**The maximum atomic spin moment and maximum gap near the Fermi level of point defects in crystals that contain lithium**

The table below lists the maximum atomic spin moment and maximum gap near the Fermi level of 7 point defects in crystals that contain lithium, calculated with PBE in VASP.

| crystal | crystal structure | defect | max. spin moment of an atom (μB) | max. gap near the Fermi level (eV) |
|---|---|---|---|---|
| Li16Nb2N8O | R-3 | Li vacancy (next to 5 Li and 4 N), cell of 26 atoms | 0.179 | 3.4 |
| Li3BrCl2 | P3m1 | Te-doped, cell of 48 atoms | 0.417 | 3.1 |
| LiSiNO | Pca2_1 | Cd-doped, cell of 32 atoms | 0.231 | 3.0 |
| Li8SeS3 | Pm-3m | Li-on-Se antisite, cell of 48 atoms | 0.039 | 1.2 |
| Li4VSbO6 | C2 | O vacancy (site 2 of 3), cell of 35 atoms | 1.841 | 1.2 |
| Li2Mn3CdO8 | R-3m | Mg-doped, cell of 28 atoms | 2.659 | 0.8 |
| Li2MgMn3O8 | R-3m | Li-on-Mn antisite, cell of 28 atoms | 2.764 | 0.2 |

Among these crystals, the maximum atomic spin moment is largest for the Li-on-Mn antisite in Li2MgMn3O8 (2.764 μB) and smallest for the Li-on-Se antisite in Li8SeS3 (0.039 μB). Crystals with a larger maximum gap near the Fermi level tend to have a smaller maximum atomic spin moment, although the relation is not strict. Te-doped Li3BrCl2 departs from this tendency: its maximum gap near the Fermi level is larger than that of the Li-on-Se antisite in Li8SeS3 (3.1 eV against 1.2 eV), yet its maximum atomic spin moment is larger (0.417 μB against 0.039 μB).